**Computed shear modulus and formation energy for crystals that contain strontium**

This memo covers 9 crystals that contain strontium. Their shear modulus and formation energy come from PBEsol calculations run in GPAW and are given in the table that follows. The mean atomic mass in the table is not a calculated result. It follows directly from the formula.

<table>
<tr><th>crystal</th><th>structure</th><th>shear modulus (GPa)</th><th>mean atomic mass (u)</th><th>formation energy (eV/atom)</th></tr>
<tr><td>RbSr2AsI2</td><td>P-6m2</td><td>13</td><td>98</td><td>-1.47</td></tr>
<tr><td>SrCaO2</td><td>R-3m</td><td>66</td><td>40</td><td>-2.88</td></tr>
<tr><td>SrNi2O6</td><td>P-31m</td><td>39</td><td>33</td><td>-1.06</td></tr>
<tr><td>SrZnCdAs2</td><td>P3m1</td><td>25</td><td>83</td><td>-0.60</td></tr>
<tr><td>CsSrBr2Cl</td><td>Pm</td><td>7</td><td>83</td><td>-2.21</td></tr>
<tr><td>Sr2SnPbO6</td><td>Fm-3m</td><td>71</td><td>60</td><td>-1.98</td></tr>
<tr><td>SrSi2</td><td>I4_1/amd</td><td>41</td><td>48</td><td>-0.42</td></tr>
<tr><td>SrTiO3</td><td>cubic perovskite</td><td>117</td><td>37</td><td>-3.24</td></tr>
<tr><td>SrCo2</td><td>cubic Laves</td><td>18</td><td>68</td><td>0.40</td></tr>
</table>

Sorting by shear modulus and by mean atomic mass gives broadly opposite orders, since crystals with a higher shear modulus tend to have a lower mean atomic mass. Sr2SnPbO6 and SrNi2O6 go against this tendency. The shear modulus of Sr2SnPbO6 (71 GPa) is higher than that of SrNi2O6 (39 GPa), yet its mean atomic mass (60 u) is higher than the mean atomic mass of SrNi2O6 (33 u). The 4 crystals that contain oxygen have a mean shear modulus of 73 GPa. The others average 21 GPa. The shear modulus spans a range from 7 GPa for CsSrBr2Cl up to 117 GPa for SrTiO3.